This table holds longitudinal speed of sound, elastic constant C12 and mean nearest-neighbour distance of 9 crystals of space group P3m1. None of it is measured. I calculated everything with MACE-MPA-0 in MACE.

| crystal | longitudinal speed of sound (km/s) | C12 (GPa) | mean nearest-neighbour distance (Å) |
|---|---|---|---|
| Ge2SnTeSe2 | 2.865 | 21.96 | 2.793 |
| MgHgSe2 | 3.378 | 36.13 | 2.639 |
| LiInTeSe | 2.986 | 36.47 | 2.840 |
| TiAlRh | 4.661 | 56.45 | 2.605 |
| CuAg2Sn | 3.155 | 58.38 | 2.771 |
| ZnCuO2 | 5.326 | 123.63 | 1.975 |
| Ti2NbSiC4 | 7.202 | 135.55 | 2.006 |
| HfWN | 4.401 | 136.28 | 2.168 |
| Fe2CoPd | 4.952 | 156.88 | 2.549 |

Ti2NbSiC4 has the highest longitudinal speed of sound in the table, 7.202 km/s. Ge2SnTeSe2 has the lowest, 2.865 km/s. Where the longitudinal speed of sound is higher, the mean nearest-neighbour distance is mostly smaller. Compare LiInTeSe and Ge2SnTeSe2. The longitudinal speed of sound of LiInTeSe is higher (2.986 km/s against 2.865 km/s), but its mean nearest-neighbour distance, 2.840 Å, is larger than that of Ge2SnTeSe2, 2.793 Å.